Here are the mean nearest-neighbour distance and density I calculated for 10 crystals of space group C2, using rigid-ion Morse as implemented in LAMMPS. The mean atomic mass is listed only for reference, since it follows from the formula rather than from the calculations.

| crystal | mean nearest-neighbour distance (Å) | density (g/cm³) | mean atomic mass (u) |
|---|---|---|---|
| MgZn3Ge4O12 | 1.7644 | 4.52 | 35.15 |
| Mg3Zn5O8 | 1.9492 | 4.45 | 32.99 |
| Ti2SiO6 | 1.6796 | 2.45 | 24.42 |
| MgSi2SnO7 | 1.6815 | 4.07 | 28.29 |
| Ti2GeO6 | 1.7438 | 2.64 | 29.37 |
| Mg3ZnSi4O12 | 1.6782 | 3.32 | 22.13 |
| MgSi2GeO7 | 1.6648 | 3.82 | 24.10 |
| TiSn2O6 | 1.8885 | 5.59 | 42.36 |
| Mg3ZnGe4O12 | 1.7774 | 4.51 | 31.04 |
| Ti3GeO8 | 1.7550 | 2.10 | 28.69 |

- The mean atomic mass and the mean nearest-neighbour distance broadly go together here, so that a higher mean atomic mass usually comes with a larger mean nearest-neighbour distance.
- MgZn3Ge4O12 and Mg3Zn5O8 go against the trend. With a mean atomic mass of 35.15 u, MgZn3Ge4O12 lies above Mg3Zn5O8 at 32.99 u, while its mean nearest-neighbour distance is smaller, at 1.7644 Å against 1.9492 Å.
- No crystal in the table has a mean nearest-neighbour distance above that of Mg3Zn5O8, which is 1.9492 Å, or below that of MgSi2GeO7, which is 1.6648 Å.